Computed band gap, density and volume per atom for a set of crystals that contain strontium

This table gives band gap, density and volume per atom for 9 crystals that contain strontium. The values are not measured. They were calculated with PBE, using GPAW. Unlike the other columns, the mean atomic mass is fixed by the formula and needs no calculation.

```
crystal,structure,band gap (eV),mean atomic mass (u),density (g/cm³),volume per atom (Å³)
Sr2OsGeO6,Fm-3m,0.0,53.4,7.334,12.1
Sr2OsH6,Fm-3m,2.4,41.3,5.507,12.4
Sr2LaNbO6,P4/mmm,0.0,50.3,5.085,16.4
BaSrH4,P4/mmm,0.7,38.2,3.352,18.9
SrZn2Ge2,I4/mmm,0.0,72.7,5.755,21.0
Sr4ScNbSe8,C2/m,0.0,80.0,4.542,29.3
Sr4As3,I-43d,0.0,82.2,4.431,30.8
Sr2CdHg,Heusler,0.0,122.1,6.113,33.2
SrInBi,P6_3/mmc,0.0,137.1,6.702,34.0
```

The mean atomic mass and the volume per atom tend to rise together: a higher mean atomic mass usually goes with a larger volume per atom. Sr2OsGeO6 and BaSrH4 do not follow this tendency. Sr2OsGeO6 has the higher mean atomic mass (53.4 u against 38.2 u), but its volume per atom is smaller (12.1 Å³ against 18.9 Å³).